**Calculated volume per atom and formation energy for crystals of three elements**

Below are the volume per atom and formation energy of 11 crystals of three elements. They were calculated with MACE, using MACE-MPA-0+D3(BJ). Mean atomic masses were taken from the formulas and did not come from the calculations.

```
crystal            volume per atom (Å³)  mean atomic mass (u)  formation energy (eV/atom)
Li8SiO6 (P6_3cm)                    8.9                 11.97                      -2.371
MgBeO2 (P3m1)                       9.5                 16.33                      -2.681
Ge3SnO8 (C2/m)                     10.2                 38.72                      -1.869
ScGaN2 (R-3m)                      10.3                 35.67                      -1.145
AlInO3 (P6_3/mmc)                  11.0                 37.96                      -2.504
Hf3Si3N8 (R3)                      11.3                 52.27                      -1.298
SrHfO3 (Cmcm)                      13.7                 62.82                      -3.649
La5AlO9 (P3m1)                     15.0                 57.70                      -3.394
LaSbO4 (Pbcn)                      15.1                 54.11                      -2.644
Si2SnO6 (C222)                     16.2                 30.10                      -2.468
Hf4Se7S (Cm)                       23.6                108.23                      -1.420
```

ScGaN2 had the highest formation energy in the table (-1.145 eV/atom), and SrHfO3 had the lowest formation energy (-3.649 eV/atom). Comparing mean atomic mass with formation energy for these crystals gave no clear tendency in either direction. The mean formation energy was -2.698 eV/atom for the 8 crystals that contain oxygen, and -1.288 eV/atom for the rest.